Films with (11-20) faces: ionisation energy, electron affinity, band gap and mean nearest-neighbour distance

The ionisation energy, electron affinity, band gap and mean nearest-neighbour distance of 8 films with (11-20) faces were calculated with PBE+D3(BJ) in SIESTA 5.4.2 and are gathered in the table that follows.

```
crystal         crystal structure    film  ionisation energy (eV)  electron affinity (eV)  band gap (eV)  mean nearest-neighbour distance (Å)
GaInSb2(11-20)               P3m1   6.7 Å                     4.8                     4.1          0.612                                 2.73
Li3As(11-20)               P6/mmm   9.0 Å                     3.9                     2.7          1.152                                 2.43
Ba2SO(11-20)                 R-3m   6.2 Å                     2.8                     1.2          1.548                                 2.72
CdSe(11-20)              wurtzite   4.3 Å                     6.0                     3.7          2.343                                 2.62
ZnCdTe2(11-20)                R3m   4.5 Å                     5.3                     3.0          2.360                                 2.67
Al2PN(11-20)                 P3m1   3.5 Å                     5.7                     3.1          2.638                                 1.93
RbLaCl4(11-20)               R-3m  10.2 Å                     6.6                     2.7          3.847                                 2.88
KCaCO3F(11-20)              P-6m2   7.6 Å                     5.5                     1.3          4.236                                 1.79
```

At 6.6 eV, the ionisation energy of RbLaCl4(11-20) is the highest listed, whereas that of Ba2SO(11-20), at 2.8 eV, is the lowest. The band gap and the ionisation energy move largely in step, and a higher ionisation energy is found mostly among the crystals whose band gap is larger. Compare Ba2SO(11-20) with GaInSb2(11-20). The former has the larger band gap, 1.548 eV against 0.612 eV, but its ionisation energy is lower, 2.8 eV against 4.8 eV.